Below are the maximum gap near the Fermi level and change in volume per atom of 7 gallium-doped crystals. All values were calculated with PBE using SIESTA.

| crystal | crystal structure | defect | max. gap near the Fermi level (eV) | change in volume (%) |
|---|---|---|---|---|
| SiO2 | C2 | Ga-doped, cell of 24 atoms | 5.37 | 0.5 |
| ZnCd3Se4 | P-43m | Ga-doped, cell of 32 atoms | 0.57 | 1.5 |
| TiGeSn2Se8 | P-4 | Ga-doped, cell of 24 atoms | 0.75 | -2.9 |
| CdSnO3 | C2/m | Ga-doped, cell of 30 atoms | 0.35 | -0.3 |
| MgO | wurtzite | Ga-doped, cell of 36 atoms | 2.83 | 1.4 |
| SiGeSn2O8 | Cmmm | Ga-doped, cell of 24 atoms | 0.94 | -2.1 |
| TiO2 | Fd-3m | Ga-doped, cell of 24 atoms | 3.36 | 0.5 |

Knowing the change in volume per atom of a crystal in this table tells us little about its maximum gap near the Fermi level.